Each row is one of 15 crystals that contain palladium. The columns give the volume per atom and Grüneisen parameter. These are calculated values (PBEsol, VASP 6.6.1).

```
crystal        structure  volume per atom (Å³)  Grüneisen parameter at 300 K
BaPd                Cmcm                  28.9                          1.21
PdSb2               Pa-3                  22.5                          1.71
SrPd2        cubic Laves                  19.6                          1.79
Sc2NiPdSb2         P-4m2                  19.6                          1.66
Sc4Ni3PdSb4        P-43m                  19.0                          1.63
PdS             P4_2/mmc                  18.4                          0.60
LuInPd2          Heusler                  18.1                          2.38
PdAs2               Pa-3                  17.9                          1.61
ScPdSi              Pnma                  16.1                          1.95
AgPd              P4/mmm                  15.5                          2.30
LiScPd2           P4/mmm                  15.1                          1.80
HfPdRuSi2          I-4m2                  15.1                          2.05
Pd3Ru         Cu3Au type                  14.2                          2.36
Al3Pd5              Cmmm                  14.1                          2.25
Cu6AuPd            Fm-3m                  12.5                          2.14
```

The Grüneisen parameter spans from 0.60 for PdS to 2.38 for LuInPd2. Crystals with a larger Grüneisen parameter tend to have a smaller volume per atom. Take LuInPd2 and LiScPd2. The Grüneisen parameter of LuInPd2 is larger (2.38 vs. 1.80), but its volume per atom is larger (18.1 Å³ vs. 15.1 Å³). This goes against the trend.